Calculations with PBEsol, run in GPAW 26.7.0, provide the density, effective hole mass and volume per atom of the 13 crystals that contain aluminium below.

| crystal | structure | density (g/cm³) | hole mass (mₑ) | volume per atom (Å³) |
|---|---|---|---|---|
| ScAl3O6 | Cm | 3.56 | 3.9 | 10.365 |
| AlInP2 | Cm | 3.72 | 0.3 | 22.746 |
| AlCuAsCl | R3m | 3.92 | 0.3 | 21.272 |
| Al2GaSb2As | Imm2 | 4.55 | 0.1 | 26.870 |
| SrAlGaSe4 | P4/nbm | 4.56 | 0.7 | 26.044 |
| Al2Ga2Se5S | Cm | 4.79 | 0.9 | 21.486 |
| Al2Ga3InAs6 | Pm | 4.81 | 0.1 | 23.784 |
| AlGa2InAs4 | P-4m2 | 4.98 | 0.1 | 24.198 |
| InAlN2 | Cm | 5.51 | 0.5 | 12.805 |
| LaAlO3 | P-3m1 | 5.67 | 1.4 | 12.533 |
| LuYAl2O6 | P-3m1 | 5.97 | 1.2 | 11.506 |
| CaHfAl2O6 | P4/mmm | 6.27 | 0.8 | 9.755 |
| AlAuO2 | P6_3/mmc | 9.47 | 1.6 | 11.226 |

In most pairs of crystals, the one with the larger effective hole mass has the smaller volume per atom. One exception involves LaAlO3 and CaHfAl2O6. The effective hole mass of LaAlO3 (1.4 mₑ) exceeds that of CaHfAl2O6 (0.8 mₑ), while its volume per atom (12.533 Å³) is larger than that of CaHfAl2O6 (9.755 Å³). Averaged over the 5 crystals that contain oxygen, the volume per atom is 11.077 Å³. The remaining crystals average 22.401 Å³.